This table summarises the bulk modulus and lattice parameter a of 7 crystals of space group P-4m2 that contain platinum. The values are not measured but were calculated with MACE-MPA-0 in MACE 0.3.16.

```
crystal     bulk modulus (GPa)  a (Å)
Fe4Ni7Pt5                  214  3.717
Fe3Co2Pt7                  239  3.835
TiCo3Pt3Mo                 242  3.815
MnCo3Ni3Pt                 185  3.623
FeCo2Ni4Pt                 211  3.615
GaIn3Pt2                    84  4.512
Co3Ni3PtW                  218  3.623
```

The bulk modulus is highest for TiCo3Pt3Mo, at 242 GPa, and lowest for GaIn3Pt2, at 84 GPa. Within this set of crystals, the bulk modulus does not appear to depend on the lattice parameter a in any systematic way.